## Table of outward shift of the neighbours, gap between filled and empty levels and maximum shift of a host atom for point defects in crystals that contain arsenic

This memo reports outward shift of the neighbours, gap between filled and empty levels and maximum shift of a host atom for 8 point defects in crystals that contain arsenic. All values come from PBEsol calculations in VASP.

| crystal | crystal structure | defect | mean outward shift of neighbours (Å) | gap between filled and empty levels (eV) | max. shift of a host atom (Å) |
|---|---|---|---|---|---|
| ZnGeAs2 | I-42d | Ge vacancy, cell of 31 atoms | -0.3 | 0.00 | 0.33 |
| Al3Ga2As5 | R3m | As-on-Ga antisite (site 2 of 2), cell of 30 atoms | 0.1 | 0.27 | 0.18 |
| GaInAsP | Pm | Ga vacancy (site 2 of 3), cell of 23 atoms | -0.3 | 0.00 | 0.37 |
| Al6As5P | Cm | Al vacancy (site 3 of 4), cell of 35 atoms | -0.2 | 0.00 | 0.30 |
| Al3Ga2As2P3 | R3m | Al-on-Ga antisite (next to 3 As and 1 P), cell of 30 atoms | 0.0 | 1.19 | 0.01 |
| In7As2P5 | Imm2 | P-on-As antisite, cell of 28 atoms | -0.1 | 0.24 | 0.08 |
| AlGaIn4As2P4 | C222 | Ga-on-In antisite (site 1 of 2), cell of 24 atoms | -0.1 | 0.56 | 0.14 |
| GaIn2As3 | I-4m2 | In vacancy, cell of 29 atoms | -0.4 | 0.00 | 0.50 |

Splitting the table, the 4 crystals that contain aluminium give a mean gap between filled and empty levels of 0.51 eV, the remaining ones 0.06 eV. Crystals with a larger maximum shift of a host atom mostly have a smaller gap between filled and empty levels. Compare the As-on-Ga antisite in Al3Ga2As5 and the P-on-As antisite in In7As2P5. The maximum shift of a host atom of the As-on-Ga antisite in Al3Ga2As5 is larger, 0.18 Å against 0.08 Å, yet its gap between filled and empty levels of 0.27 eV is larger than the 0.24 eV of the P-on-As antisite in In7As2P5.